## Calculated volume per atom, Fermi velocity and density of states near the Fermi level of crystals that contain titanium

The volume per atom, Fermi velocity and density of states near the Fermi level of 8 crystals that contain titanium were computed with VASP, using rMS-RPBEl, and are shown in the following table.

| crystal | volume per atom (Å³) | mean Fermi velocity (×10⁵ m/s) | DOS within 0.2 eV of the Fermi level (states/eV per atom) |
|---|---|---|---|
| TiSi (CsCl type) | 15.096 | 2.57 | 1.4 |
| TiIrWMo (F-43m) | 15.192 | 3.69 | 0.7 |
| TiSi2 (I4/mmm) | 14.249 | 4.74 | 0.7 |
| TiAlPt2 (P4/mmm) | 14.731 | 3.86 | 0.6 |
| TiAlAg2 (P4/mmm) | 16.698 | 5.40 | 0.5 |
| TiAlCu2 (P4/mmm) | 13.734 | 5.72 | 0.5 |
| TiVIrMo (F-43m) | 14.445 | 3.49 | 0.3 |
| TiTaIrMo (F-43m) | 15.629 | 4.67 | 0.3 |

The largest volume per atom in the table belongs to TiAlAg2, at 16.698 Å³. The smallest belongs to TiAlCu2, at 13.734 Å³. Sorting the crystals by volume per atom does not bring the Fermi velocity into any recognisable order.